# Calculated band gap, formation energy and effective hole mass for crystals of space group Pm

Below you'll find the band gap, formation energy and effective hole mass of 6 crystals of space group Pm. Everything was calculated in VASP at the PBEsol level. The mean atomic mass is fixed by the formula alone and isn't an output of the calculations.

| crystal | mean atomic mass (u) | band gap (eV) | formation energy (eV/atom) | hole mass (mₑ) |
|---|---|---|---|---|
| CdSiH2O4 | 25.8 | 2.2 | −1.68 | 1.26 |
| CsLiH2O2 | 29.0 | 3.0 | −1.41 | 1.45 |
| HfTiSiGeO8 | 37.9 | 1.8 | −2.77 | 1.69 |
| Hf2SiSnO8 | 52.6 | 2.7 | −2.87 | 1.85 |
| Al5GaSbAs5 | 58.4 | 0.7 | −0.34 | 0.22 |
| Zn4Te3Se | 90.4 | 0.8 | −0.45 | 0.21 |

The largest band gap in the table belongs to CsLiH2O2, at 3.0 eV, and the smallest to Al5GaSbAs5, at 0.7 eV. Band gap and mean atomic mass mostly pull in opposite directions in this table. CsLiH2O2 and CdSiH2O4 don't follow the trend. The band gap of CsLiH2O2 is 3.0 eV, that of CdSiH2O4 2.2 eV, yet CsLiH2O2 has the higher mean atomic mass: 29.0 u against 25.8 u.